**Computed density and lattice parameter a for crystals of space group Fd-3m that contain oxygen**

For 10 crystals of space group Fd-3m that contain oxygen, the table gives the density and lattice parameter a obtained from CHGNet 0.3.0 calculations in the chgnet package. Unlike the other columns, the mean atomic mass comes from the formula rather than from the calculations.

| crystal | density (g/cm³) | mean atomic mass (u) | a (Å) |
|---|---|---|---|
| RbAlO2 | 3.604 | 36 | 8.105 |
| Ta2Cd2O7 | 7.969 | 64 | 10.521 |
| In2Ge2O7 | 6.681 | 44 | 9.892 |
| Fe3O4 | 4.950 | 33 | 8.533 |
| Ga3O4 | 5.723 | 39 | 8.591 |
| Cu3O4 | 5.888 | 36 | 8.313 |
| CsAlO2 | 4.615 | 48 | 8.205 |
| Co3O4 | 5.900 | 34 | 8.154 |
| Ca2Ta2O7 | 6.283 | 50 | 10.541 |
| SiO2 | 1.923 | 20 | 7.460 |

Of all entries, Ca2Ta2O7 shows the largest lattice parameter a and SiO2 the smallest, with 10.541 Å and 7.460 Å respectively. Taken over the whole table, a higher density is mostly found together with a larger lattice parameter a. An exception is Fe3O4 against Co3O4: Fe3O4 has the larger lattice parameter a of the two (8.533 Å against 8.154 Å), yet its density of 4.950 g/cm³ is lower than that of Co3O4 (5.900 g/cm³).